Listed here are 12 crystals of 5 elements with their minimum direct gaps. These are calculated values, obtained with PBEsol in CP2K, not measurements. Before these calculations, the structures had been relaxed with another method, PBE. The mean atomic mass listed here follows from the formula alone and is not an output of the calculations.

```json
[
  {"crystal": "Na12CuAgHg2O8", "structure": "Amm2", "mean atomic mass (u)": 40.69, "minimum direct gap (eV)": 0.6},
  {"crystal": "MgZnCd2S2O2", "structure": "Amm2", "mean atomic mass (u)": 51.33, "minimum direct gap (eV)": 0.9},
  {"crystal": "BaSrMgTeO6", "structure": "F-43m", "mean atomic mass (u)": 47.28, "minimum direct gap (eV)": 1.6},
  {"crystal": "CdSiGeSnO7", "structure": "P1", "mean atomic mass (u)": 40.35, "minimum direct gap (eV)": 2.0},
  {"crystal": "LiTaNbAgO6", "structure": "R3", "mean atomic mass (u)": 48.47, "minimum direct gap (eV)": 2.1},
  {"crystal": "LaTiAlSnO6", "structure": "F-43m", "mean atomic mass (u)": 42.85, "minimum direct gap (eV)": 2.2},
  {"crystal": "SrLi8CdB4O12", "structure": "P2/m", "mean atomic mass (u)": 18.88, "minimum direct gap (eV)": 3.4},
  {"crystal": "ZrHfTiSiO8", "structure": "I-4m2", "mean atomic mass (u)": 39.47, "minimum direct gap (eV)": 3.6},
  {"crystal": "BaSrHfSnO6", "structure": "F-43m", "mean atomic mass (u)": 61.81, "minimum direct gap (eV)": 3.6},
  {"crystal": "SrCaWMoO8", "structure": "I-4", "mean atomic mass (u)": 44.62, "minimum direct gap (eV)": 3.7},
  {"crystal": "Ba3ZrHfSnO9", "structure": "Amm2", "mean atomic mass (u)": 62.96, "minimum direct gap (eV)": 3.7},
  {"crystal": "BaSrLi8B4O12", "structure": "Cmmm", "mean atomic mass (u)": 19.83, "minimum direct gap (eV)": 3.9}
]
```

The minimum direct gap ranges from 0.6 eV for Na12CuAgHg2O8 to 3.9 eV for BaSrLi8B4O12. In this table the mean atomic mass and the minimum direct gap show no clear relation to each other. The mean atomic mass hardly differs between Na12CuAgHg2O8 and CdSiGeSnO7, at 40.69 u and 40.35 u. Their minimum direct gaps, 0.6 eV and 2.0 eV, differ clearly. For the 3 crystals that contain hafnium, the mean minimum direct gap comes to 3.6 eV. The remaining crystals give a mean of 2.3 eV.